We calculated the transverse speed of sound, lattice parameter c and shear modulus of 12 crystals of the NiAs type with MACE-MPA-0, running the calculations in MACE. The table gathers the results.

```
crystal  transverse speed of sound (km/s)  c (Å)  shear modulus (GPa)
AlRu                                 3.05   7.76                70.90
NiPd                                 2.63   8.48                70.90
NiSb                                 2.60   5.17                57.28
GaP                                  2.45   6.16                29.50
NiS                                  2.26   5.30                28.49
SiGe                                 2.17   6.09                21.51
NiTe                                 2.07   5.35                35.33
SmY                                  2.05  11.58                25.28
PaN                                  1.93   6.02                48.99
PdSb                                 1.76   5.60                27.84
NiSe                                 1.73   5.26                22.06
PbS                                  1.73   7.30                21.56
```

Plotting transverse speed of sound against lattice parameter c for these crystals would give no clear trend.